Using VASP 6.6.1 with PBE, we computed the density of states near the Fermi level and formation energy of 17 crystals that contain hafnium, and the table reports the results. Unlike the other columns, the mean atomic mass is fixed by the formula and was not calculated.

```
crystal,mean atomic mass (u),DOS within 0.2 eV of the Fermi level (states/eV per atom),formation energy (eV/atom)
Zr4Hf3Si (Pmm2),116.06,1.037,-0.089
Hf2NiRu (P4/mmm),129.19,0.735,-0.586
HfWMoC2 (R3m),96.46,0.685,-0.227
ZrHfNiP (Pm),89.85,0.684,-1.001
HfTi2WSi4 (Pm),71.30,0.544,-0.563
HfTi2IrSi4 (Pm),72.35,0.505,-0.624
Hf3Al2Pb3C2 (P-4m2),123.51,0.497,0.302
ZrHfSi3 (Cc),70.79,0.475,-0.572
HfCo2PtSi4 (Pm),75.47,0.443,-0.451
HfAlNi (P-62m),88.06,0.432,-0.650
HfWCN (P3m1),97.09,0.380,-0.612
ZrHf2Nb2N5 (R-3m),70.41,0.372,-1.460
KHf2TiO6 (Fm-3m),53.99,0.356,-2.526
Hf2RuN3 (I4/mmm),83.35,0.355,-1.079
HfWSi4 (C2/m),79.11,0.289,-0.333
HfPbH6 (R-3m),48.97,0.142,0.116
Zr2HfC3 (I4/mmm),66.16,0.142,-0.952
```

A similar density of states near the Fermi level does not imply a similar mean atomic mass, as HfTi2IrSi4 and Hf3Al2Pb3C2 show: 0.505 states/eV per atom and 0.497 states/eV per atom in density of states near the Fermi level, but 72.35 u and 123.51 u in mean atomic mass. As a rule, though not without exceptions, the crystals with the higher densities of states near the Fermi level also show the higher mean atomic masses. Compared with HfWCN, HfTi2WSi4 has a higher density of states near the Fermi level (0.544 states/eV per atom versus 0.380 states/eV per atom) but a mean atomic mass that is lower (71.30 u versus 97.09 u), contrary to the general tendency. ZrHfSi3 and Hf2RuN3 also depart from the trend. Although ZrHfSi3 has the higher density of states near the Fermi level of the two, 0.475 states/eV per atom compared with 0.355 states/eV per atom, its mean atomic mass is lower, 70.79 u against 83.35 u.